**Crystals of space group P-6m2: volume per atom and maximum zone-centre phonon frequency without LO shift**

Below are volume per atom and maximum zone-centre phonon frequency without LO shift of 11 crystals of space group P-6m2. We calculated them with CP2K 2026.2 at the PBE+D4 level.

| crystal | volume per atom (Å³) | max. phonon at Γ, no LO shift (cm⁻¹) |
|---|---|---|
| AlBN2 | 11.9 | 1206.7 |
| AlBAsN | 14.9 | 957.5 |
| GaBAsN | 15.5 | 915.9 |
| AlBP2 | 19.2 | 726.5 |
| InBAsN | 17.9 | 719.4 |
| Al2SeS | 22.8 | 488.1 |
| GaTlS2 | 24.3 | 349.2 |
| GaTe | 29.7 | 327.7 |
| La2Se2S | 34.4 | 325.8 |
| In2SeS | 27.7 | 275.9 |
| InTe | 35.5 | 204.5 |

- On the whole, the maximum zone-centre phonon frequency without LO shift is lower in crystals whose volume per atom is larger.
- An example against the trend: AlBP2 has a volume per atom of 19.2 Å³, InBAsN one of 17.9 Å³. The maximum zone-centre phonon frequency without LO shift of AlBP2 is 726.5 cm⁻¹, which is higher than 719.4 cm⁻¹ for InBAsN.
- Along AlBAsN 957.5 cm⁻¹, GaBAsN 915.9 cm⁻¹, InBAsN 719.4 cm⁻¹, every step down the group gives a lower value of maximum zone-centre phonon frequency without LO shift.